The following entries cover 16 crystals of space group Cm. Their formation energy and static permittivity are calculated values, obtained with PBEsol in the unnamed plane-wave code.

| crystal | formation energy (eV/atom) | static relative permittivity |
|---|---|---|
| B2AsN | -0.18 | 10.0 |
| Ga4Te2Se3S | -0.50 | 10.0 |
| MgCdTe2 | -0.60 | 9.5 |
| Al3GaTe2S4 | -0.79 | 8.8 |
| Na2LiTaSe3S | -0.97 | 3.7 |
| Mg2Cd2SeS3 | -0.99 | 8.2 |
| Al4GaInN6 | -1.04 | 9.7 |
| La4C4S3O | -1.24 | 16.9 |
| Sc2Al3BN6 | -1.30 | 12.5 |
| La4C4SO3 | -1.60 | 17.3 |
| NbIn2SbO8 | -1.84 | 30.5 |
| NbGa2SbO8 | -1.96 | 15.6 |
| NbAl2SbO8 | -2.46 | 12.4 |
| YAl2InO6 | -2.71 | 53.9 |
| ScAl2InO6 | -2.75 | 20.0 |
| Sc2SiGeO7 | -2.92 | 11.7 |

There is a general tendency for the formation energy to be lower in crystals with a higher static permittivity. Compared with Sc2SiGeO7, La4C4SO3 has the higher static permittivity (17.3 against 11.7) and yet the higher formation energy (-1.60 eV/atom against -2.92 eV/atom). For NbAl2SbO8 12.4, NbGa2SbO8 15.6, NbIn2SbO8 30.5, where one element moves down its group, the static permittivity grows throughout.